### Crystals that contain phosphorus: calculated formation energy and volume per atom

This table collects PBEsol results for the formation energy and volume per atom of 8 crystals that contain phosphorus. I performed the calculations with VASP. The column of mean atomic masses reflects only the composition given by each formula, not the calculations.

<table>
<tr><th>crystal</th><th>mean atomic mass (u)</th><th>formation energy (eV/atom)</th><th>volume per atom (Å³)</th></tr>
<tr><td>In8As5P3 (R3m)</td><td>86.6</td><td>-0.189</td><td>27.16</td></tr>
<tr><td>Ga3Sb2P (I-4m2)</td><td>80.6</td><td>-0.155</td><td>25.54</td></tr>
<tr><td>Ga2InSbAsP (Pmn2_1)</td><td>80.3</td><td>-0.187</td><td>25.28</td></tr>
<tr><td>AlGa3Sb2P2 (Pmm2)</td><td>67.7</td><td>-0.210</td><td>24.21</td></tr>
<tr><td>AlInAsP3 (P3m1)</td><td>51.6</td><td>-0.094</td><td>22.44</td></tr>
<tr><td>Ca3Ag3AsP2 (P-62m)</td><td>64.5</td><td>-0.810</td><td>19.66</td></tr>
<tr><td>Al5AsP3N (Imm2)</td><td>31.7</td><td>-0.573</td><td>18.31</td></tr>
<tr><td>B8PN7 (P3m1)</td><td>13.5</td><td>-0.965</td><td>6.58</td></tr>
</table>

In terms of volume per atom, In8As5P3 (27.16 Å³) and B8PN7 (6.58 Å³) mark the two ends of the set. In general, the volume per atom is larger where the mean atomic mass is higher, although the trend is not strict. An exception: Ca3Ag3AsP2 has a higher mean atomic mass than AlInAsP3 (64.5 u against 51.6 u), yet its volume per atom of 19.66 Å³ is smaller than the 22.44 Å³ of AlInAsP3. The 3 crystals that contain gallium have a mean volume per atom of 25.01 Å³, against 18.83 Å³ for the rest.